Below you will find 9 crystals of three elements, together with their effective hole mass and band gap. These numbers were calculated using VASP and optB88-vdW. These calculations start from crystal structures that had been relaxed with another method, namely PBE+D3(BJ). The mean atomic mass is included for comparison. It follows from the formula rather than from the calculations.

<table>
<tr><th>crystal</th><th>structure</th><th>hole mass (mₑ)</th><th>mean atomic mass (u)</th><th>band gap (eV)</th></tr>
<tr><td>MoTeSe</td><td>P6_3mc</td><td>1.091</td><td>100.84</td><td>0.553</td></tr>
<tr><td>MoTeSe</td><td>R3m</td><td>1.076</td><td>100.84</td><td>0.560</td></tr>
<tr><td>Mo2TeS3</td><td>Cm</td><td>0.939</td><td>69.28</td><td>0.623</td></tr>
<tr><td>Mo3Se5S</td><td>Cm</td><td>0.864</td><td>79.42</td><td>0.727</td></tr>
<tr><td>ZrHf2S6</td><td>C2/m</td><td>0.638</td><td>71.17</td><td>0.781</td></tr>
<tr><td>ZrHfI8</td><td>P2</td><td>0.629</td><td>128.49</td><td>1.725</td></tr>
<tr><td>Al8Se5S3</td><td>Pm</td><td>0.476</td><td>44.18</td><td>1.268</td></tr>
<tr><td>Ga7InSe8</td><td>P3m1</td><td>0.159</td><td>77.17</td><td>0.518</td></tr>
<tr><td>GaInSe2</td><td>P6_3mc</td><td>0.113</td><td>85.62</td><td>0.321</td></tr>
</table>

The largest effective hole mass in this table is that of MoTeSe (P6_3mc), 1.091 mₑ, while the smallest is that of GaInSe2, 0.113 mₑ. If you compare the effective hole mass with the mean atomic mass, you will not find any clear pattern here. Two crystals can share nearly the same effective hole mass and still differ in mean atomic mass: ZrHf2S6 has 0.638 mₑ and 71.17 u, while ZrHfI8 has 0.629 mₑ and 128.49 u.